For 8 crystals of two elements, the table gives the effective hole mass, effective electron mass and volume per atom as we calculate them with rev-vdW-DF2, using Quantum ESPRESSO. We add the mean atomic mass from the formula. It is not a result of the calculations.

```
crystal  structure  mean atomic mass (u)  hole mass (mₑ)  electron mass (mₑ)  volume per atom (Å³)
BeCl2         Ibam                  26.6             2.9               0.643                  21.9
SnO         Cmc2_1                  67.4             0.9               0.296                  18.1
GaSe         P-6m2                  74.3             0.2               0.098                  24.9
Y2Se3         Pnma                  82.9             0.5               0.420                  24.2
SiS2        P2_1/c                  30.7             1.4               0.560                  22.7
IF3         Cmc2_1                  46.0             1.4               2.880                  17.7
SnSe          Pnma                  98.8             0.3               0.150                  27.4
SnS           Pnma                  75.4             0.3               0.194                  24.6
```

The volume per atom ranges from 17.7 Å³ for IF3 to 27.4 Å³ for SnSe. Crystals with a larger volume per atom mostly have a smaller effective electron mass. SiS2 and SnO go against this tendency. The volume per atom of SiS2 is larger (22.7 Å³ against 18.1 Å³), yet its effective electron mass is larger (0.560 mₑ against 0.296 mₑ). Among the crystals that contain selenium, 3 in all, the mean volume per atom is 25.5 Å³. For the rest it is 21.0 Å³.